We worked through 20 crystals that contain indium in SevenNet, computing the density and elastic constant C12 of each with SevenNet-l3i5, and the results went into the table below.

| crystal | density (g/cm³) | C12 (GPa) |
|---|---|---|
| GaInS2 (P4/mmm) | 4.97 | 51 |
| Ga2InBiO6 (R3) | 7.52 | 131 |
| Mg2Ga3InO8 (R-3m) | 5.21 | 105 |
| InW6Sn (Pm-3) | 16.28 | 141 |
| Ga2InSbN4 (P-42m) | 6.32 | 114 |
| GaIn2SbN2 (P3m1) | 6.46 | 59 |
| ScInCdO4 (R3m) | 5.60 | 120 |
| ScGaInN3 (P3m1) | 6.48 | 159 |
| InP (R-3m) | 4.47 | 35 |
| Hf2Ga2InN5 (R-3m) | 9.01 | 163 |
| Y2Hf2InN5 (R-3m) | 8.37 | 112 |
| AlInSbP (P-4m2) | 4.34 | 28 |
| LiInSe (P4/mmm) | 4.23 | 16 |
| AlInAsP (P3m1) | 4.09 | 39 |
| La3InO (Pm-3m) | 6.80 | 51 |
| AlGaInAs3 (P3m1) | 4.70 | 38 |
| AlInO3 (R3c) | 5.97 | 145 |
| Al2In4As3N3 (P3m1) | 5.37 | 66 |
| Al2GaInSb4 (R3m) | 4.76 | 28 |
| MgGaInO4 (R3m) | 5.36 | 115 |

Looking down the density column, InW6Sn came out on top with 16.28 g/cm³, while AlInAsP was at the other end with 4.09 g/cm³. We saw elastic constant C12 follow density in the main, so that a higher density usually went with a higher elastic constant C12. One exception was La3InO against MgGaInO4. La3InO had the higher density (6.80 g/cm³ against 5.36 g/cm³), yet its elastic constant C12 was lower, 51 GPa against 115 GPa. The density alone did not settle the elastic constant C12. GaIn2SbN2 at 6.46 g/cm³ and ScGaInN3 at 6.48 g/cm³ were close in density, yet their elastic constants C12 were 59 GPa and 159 GPa.

We should keep in mind that calculations of this kind do not settle whether all of these crystals can be made. Some are known only on paper.